Calculated mean nearest-neighbour distance and Debye temperature of crystals of two elements

The table lists the mean nearest-neighbour distance and Debye temperature of 8 crystals of two elements, calculated with AM05 in VASP 6.6.1.

```
crystal              mean nearest-neighbour distance (Å)  elastic Debye temperature (K)
NaBr (rock salt)                                   3.000                            209
SnTe (rock salt)                                   3.150                            224
ThNi2 (cubic Laves)                                2.695                            265
SnS (rock salt)                                    2.873                            291
HfOs (CsCl type)                                   2.784                            342
NaCu2 (cubic Laves)                                2.670                            347
MgS (rock salt)                                    2.593                            571
BeS (zinc blende)                                  2.100                            713
```

The mean nearest-neighbour distance ranges from 2.100 Å for BeS to 3.150 Å for SnTe. The Debye temperature and the mean nearest-neighbour distance tend to change in opposite directions: crystals with a higher Debye temperature mostly have a smaller mean nearest-neighbour distance. This does not hold for SnTe and NaBr: SnTe has the higher Debye temperature of the two, 224 K compared with 209 K, while its mean nearest-neighbour distance of 3.150 Å is larger than the 3.000 Å of NaBr.